Calculations with PBE+D3(BJ) in VASP 6.6.1 supply the refractive index and formation energy of the 7 crystals that contain tungsten shown below.

| crystal | long-wavelength refractive index | formation energy (eV/atom) |
|---|---|---|
| W2SeS3 (Cm) | 3.49 | -0.85 |
| WSeS (P6_3mc) | 3.53 | -0.75 |
| WSeS (P-3m1) | 3.52 | -0.74 |
| WMoSe3S (Cm) | 3.69 | -0.70 |
| W2TeS3 (Pmc2_1) | 3.60 | -0.70 |
| W2Se3S (Cm) | 3.59 | -0.65 |
| WMoTe2S2 (P3m1) | 3.96 | -0.53 |

Of the crystals in the table, WMoTe2S2 has the highest formation energy, at -0.53 eV/atom, and W2SeS3 the lowest, at -0.85 eV/atom. The formation energy generally increases with the refractive index. Where the refractive index is higher, the formation energy is for the most part higher too. An exception is found in WMoSe3S and W2Se3S. The refractive index of WMoSe3S is higher (3.69 against 3.59), but its formation energy, at -0.70 eV/atom, is lower than that of W2Se3S, at -0.65 eV/atom.